So far, 6 films that contain titanium have been calculated with PBEsol in SIESTA, and their net spin moment per atom, work function and surface energy are listed in the table.

```
crystal,crystal structure,film,net moment per atom (μB),work function (eV),surface energy (J/m²)
Cs2TiPCl(11-20),P-6m2,8.5 Å,0.20,1.6,-0.02
HfTiCrN3(110),I4mm,4.3 Å,0.28,2.5,1.54
TiCo2Sn(110),Heusler,4.2 Å,0.00,3.9,1.86
TiMnSi2(100),Pmn2_1,7.5 Å,0.25,4.3,2.17
TiCr2S4(001),C2/m,10.6 Å,0.43,4.8,0.54
TiNiO3(0001),R-3,18.1 Å,0.39,6.7,1.68
```

Among these crystals, TiNiO3(0001) has the largest work function (6.7 eV) and Cs2TiPCl(11-20) the smallest (1.6 eV). Where the net spin moment per atom is larger, the work function is usually larger too. For Cs2TiPCl(11-20) and TiCo2Sn(110), things go the other way: Cs2TiPCl(11-20) leads in net spin moment per atom with 0.20 μB against 0.00 μB, but its work function is smaller, at 1.6 eV compared with 3.9 eV.